Table: change in volume per atom, gap between filled and empty levels and distance to the site's neighbours for fluorine-doped crystals that contain nitrogen

This table lists the change in volume per atom, gap between filled and empty levels and distance to the site's neighbours of 8 fluorine-doped crystals that contain nitrogen. All values were calculated with PBEsol in the unnamed code.

| crystal | crystal structure | defect | change in volume (%) | gap between filled and empty levels (eV) | mean distance to neighbours (Å) |
|---|---|---|---|---|---|
| BN | wurtzite | F-doped, cell of 72 atoms | 1.38 | 1.09 | 1.83 |
| MgSiN2 | Pna2_1 | F-doped, cell of 32 atoms | 1.21 | 2.68 | 1.90 |
| CuPN2 | I-42d | F-doped, cell of 32 atoms | 2.82 | 1.32 | 1.93 |
| GeN2 | Pa-3 | F-doped, cell of 24 atoms | 2.01 | 1.99 | 2.03 |
| ZnGeN2 | Pna2_1 | F-doped, cell of 32 atoms | 1.02 | 1.93 | 2.21 |
| GaN | zinc blende | F-doped, cell of 32 atoms | 1.61 | 0.98 | 2.23 |
| InN | wurtzite | F-doped, cell of 36 atoms | 1.96 | 0.00 | 2.36 |
| Hf3N4 | I-43d | F-doped, cell of 28 atoms | 1.46 | 0.00 | 2.51 |

In this set, F-doped CuPN2 has the largest change in volume per atom: 2.82 %. F-doped ZnGeN2 lies at the other end, with 1.02 %. Look at the change in volume per atom and gap between filled and empty levels columns side by side. No clear trend appears in this set.